### Results: shear modulus and longitudinal speed of sound of crystals of space group P2/m that contain molybdenum

For 15 crystals of space group P2/m that contain molybdenum, the shear modulus and longitudinal speed of sound were computed with PET-MAD-S 1.6 using UPET 0.3.1, and the results are collected in the following table. The mean atomic mass listed for each crystal is fixed by its formula rather than computed.

| crystal | mean atomic mass (u) | shear modulus (GPa) | longitudinal speed of sound (km/s) |
|---|---|---|---|
| VMo3N4 | 49.35 | 174.92 | 7.846 |
| W3MoSi8 | 72.68 | 174.50 | 6.912 |
| NbMo3N4 | 54.60 | 173.49 | 7.645 |
| HfTiMo2N4 | 59.29 | 170.87 | 7.282 |
| ZrHfMo2N4 | 64.71 | 169.06 | 7.185 |
| VW2MoSi8 | 61.60 | 168.28 | 7.318 |
| TiMo3N4 | 48.97 | 167.87 | 7.749 |
| TaMo3N4 | 65.60 | 164.50 | 6.862 |
| TaW2MoSi8 | 72.44 | 161.85 | 6.696 |
| Ti2NbMoC4 | 41.58 | 154.39 | 8.317 |
| NbVMo2O8 | 38.65 | 114.29 | 8.070 |
| W3Mo5 | 128.91 | 101.97 | 5.024 |
| Ta2WMoCN | 111.28 | 93.75 | 5.262 |
| MgNbMo2 | 77.28 | 68.89 | 5.809 |
| HfNbMo2 | 115.82 | 60.58 | 4.603 |

Of the crystals listed, Ti2NbMoC4 has the highest longitudinal speed of sound, 8.317 km/s, and HfNbMo2 has the lowest longitudinal speed of sound, 4.603 km/s. An inverse relation between longitudinal speed of sound and mean atomic mass is observed: a higher longitudinal speed of sound mostly goes with a lower mean atomic mass. Compare VMo3N4 and TiMo3N4: the longitudinal speed of sound is higher for VMo3N4 (7.846 km/s against 7.749 km/s), whereas the mean atomic mass of VMo3N4 is higher (49.35 u against 48.97 u). This does not follow the tendency. Averaged over the 3 crystals that contain titanium, the longitudinal speed of sound is 7.783 km/s. For the remaining crystals the mean is 6.603 km/s. In VMo3N4 7.846 km/s, NbMo3N4 7.645 km/s, TaMo3N4 6.862 km/s, where one element is exchanged for successive members of the same group, the longitudinal speed of sound drops from each compound to the next.

It cannot be concluded from these calculations that all of the crystals can be prepared, and some of them exist only on paper.